## Mean nearest-neighbour distance, density and density of states near the Fermi level of crystals of two elements

We ran r2SCAN+rVV10 calculations in VASP for 17 crystals of two elements. The table gives the resulting mean nearest-neighbour distance, density and density of states near the Fermi level for each of them.

```json
[
  {"crystal": "Ca2P", "structure": "R-3m", "mean nearest-neighbour distance (Å)": 2.830, "density (g/cm³)": 1.77, "DOS within 0.2 eV of the Fermi level (states/eV per atom)": 0.5},
  {"crystal": "MgGe2", "structure": "rutile", "mean nearest-neighbour distance (Å)": 2.381, "density (g/cm³)": 3.74, "DOS within 0.2 eV of the Fermi level (states/eV per atom)": 0.4},
  {"crystal": "FeBr2", "structure": "CdI2 type", "mean nearest-neighbour distance (Å)": 2.604, "density (g/cm³)": 4.88, "DOS within 0.2 eV of the Fermi level (states/eV per atom)": 0.8},
  {"crystal": "LaC2", "structure": "I4/mmm", "mean nearest-neighbour distance (Å)": 1.739, "density (g/cm³)": 5.33, "DOS within 0.2 eV of the Fermi level (states/eV per atom)": 0.3},
  {"crystal": "VB", "structure": "Cmcm", "mean nearest-neighbour distance (Å)": 2.006, "density (g/cm³)": 5.72, "DOS within 0.2 eV of the Fermi level (states/eV per atom)": 0.3},
  {"crystal": "SnTe2", "structure": "P6_3mc", "mean nearest-neighbour distance (Å)": 2.966, "density (g/cm³)": 6.50, "DOS within 0.2 eV of the Fermi level (states/eV per atom)": 0.3},
  {"crystal": "Cd2C", "structure": "antifluorite", "mean nearest-neighbour distance (Å)": 2.520, "density (g/cm³)": 7.98, "DOS within 0.2 eV of the Fermi level (states/eV per atom)": 0.1},
  {"crystal": "NbZn3", "structure": "Cu3Au type", "mean nearest-neighbour distance (Å)": 2.750, "density (g/cm³)": 8.16, "DOS within 0.2 eV of the Fermi level (states/eV per atom)": 0.3},
  {"crystal": "Mo3C2", "structure": "P4/mbm", "mean nearest-neighbour distance (Å)": 2.244, "density (g/cm³)": 9.45, "DOS within 0.2 eV of the Fermi level (states/eV per atom)": 0.6},
  {"crystal": "AuO2", "structure": "R-3m", "mean nearest-neighbour distance (Å)": 2.099, "density (g/cm³)": 10.27, "DOS within 0.2 eV of the Fermi level (states/eV per atom)": 0.7},
  {"crystal": "Cu2Pd", "structure": "I4/mmm", "mean nearest-neighbour distance (Å)": 2.491, "density (g/cm³)": 10.31, "DOS within 0.2 eV of the Fermi level (states/eV per atom)": 0.3},
  {"crystal": "TaB2", "structure": "P6/mmm", "mean nearest-neighbour distance (Å)": 2.000, "density (g/cm³)": 12.30, "DOS within 0.2 eV of the Fermi level (states/eV per atom)": 0.3},
  {"crystal": "InAu", "structure": "P4/mmm", "mean nearest-neighbour distance (Å)": 2.902, "density (g/cm³)": 12.80, "DOS within 0.2 eV of the Fermi level (states/eV per atom)": 0.3},
  {"crystal": "TaRu3", "structure": "Cu3Au type", "mean nearest-neighbour distance (Å)": 2.736, "density (g/cm³)": 13.87, "DOS within 0.2 eV of the Fermi level (states/eV per atom)": 1.0},
  {"crystal": "AuPd", "structure": "R-3m", "mean nearest-neighbour distance (Å)": 2.824, "density (g/cm³)": 15.70, "DOS within 0.2 eV of the Fermi level (states/eV per atom)": 0.6},
  {"crystal": "WB", "structure": "Cmcm", "mean nearest-neighbour distance (Å)": 2.089, "density (g/cm³)": 15.72, "DOS within 0.2 eV of the Fermi level (states/eV per atom)": 0.4},
  {"crystal": "AgPt3", "structure": "Cu3Au type", "mean nearest-neighbour distance (Å)": 2.799, "density (g/cm³)": 18.55, "DOS within 0.2 eV of the Fermi level (states/eV per atom)": 0.8}
]
```

The mean nearest-neighbour distance is largest for SnTe2 (2.966 Å) and smallest for LaC2 (1.739 Å). Knowing the density of states near the Fermi level of a crystal here does not tell you much about its mean nearest-neighbour distance.